**How crystals of space group Pm-3m compare in Young's modulus, mean nearest-neighbour distance and Debye temperature**

For 10 crystals of space group Pm-3m, we calculate the Young's modulus, mean nearest-neighbour distance and Debye temperature with PET-OMAD-S, running the calculations in UPET, and collect the results in the table below.

```
crystal   Young's modulus (GPa)  mean nearest-neighbour distance (Å)  elastic Debye temperature (K)
Ca3ZnO4                     188                                2.329                         609.81
Zr3HfC4                     355                                2.327                         591.26
Ca4SeS3                      94                                2.846                         413.67
Sr4SeS3                      76                                3.015                         304.31
Sr3PbO                       85                                2.770                         269.25
Sc3PbSe4                     81                                2.803                         264.01
K4BrF3                       32                                2.904                         258.88
Ba4SeS3                      60                                3.201                         233.95
Sr3CaTe4                     54                                3.266                         213.43
K4HBr3                       22                                3.221                         194.82
```

Crystals with a higher Debye temperature mostly have a higher Young's modulus as well. Compare Ca3ZnO4 with Zr3HfC4. The Debye temperature is higher for Ca3ZnO4, 609.81 K against 591.26 K, and still the Young's modulus of Ca3ZnO4 is lower: 188 GPa against 355 GPa. The Debye temperature ranges from 194.82 K for K4HBr3 up to 609.81 K for Ca3ZnO4.